### Table of mean nearest-neighbour distance and maximum zone-centre phonon frequency without LO shift for crystals of space group P-6m2

The mean nearest-neighbour distance and maximum zone-centre phonon frequency without LO shift given here for 11 crystals of space group P-6m2 came from PET-OMat-S calculations run in UPET.

| crystal | mean nearest-neighbour distance (Å) | max. phonon at Γ, no LO shift (cm⁻¹) |
|---|---|---|
| AgAu4Sb | 2.80 | 133 |
| AgAu2Sn | 2.80 | 154 |
| Mn2TeSe | 2.74 | 161 |
| SrPtSb | 2.92 | 176 |
| K3BrCl2 | 3.23 | 176 |
| CuRu3 | 2.62 | 284 |
| InCd3As2P | 2.69 | 302 |
| SiGe3 | 2.44 | 439 |
| Sc2CoSiP4 | 2.37 | 504 |
| YAlN2 | 2.16 | 639 |
| ZrVN2 | 2.14 | 665 |

At the two ends of the range of maximum zone-centre phonon frequency without LO shift stood ZrVN2 with 665 cm⁻¹ and AgAu4Sb with 133 cm⁻¹. In most pairs of crystals, the one with the larger mean nearest-neighbour distance had the lower maximum zone-centre phonon frequency without LO shift. Not every pair followed it. K3BrCl2 had a larger mean nearest-neighbour distance than AgAu4Sb (3.23 Å against 2.80 Å), but a maximum zone-centre phonon frequency without LO shift of 176 cm⁻¹, which was higher than the 133 cm⁻¹ of AgAu4Sb.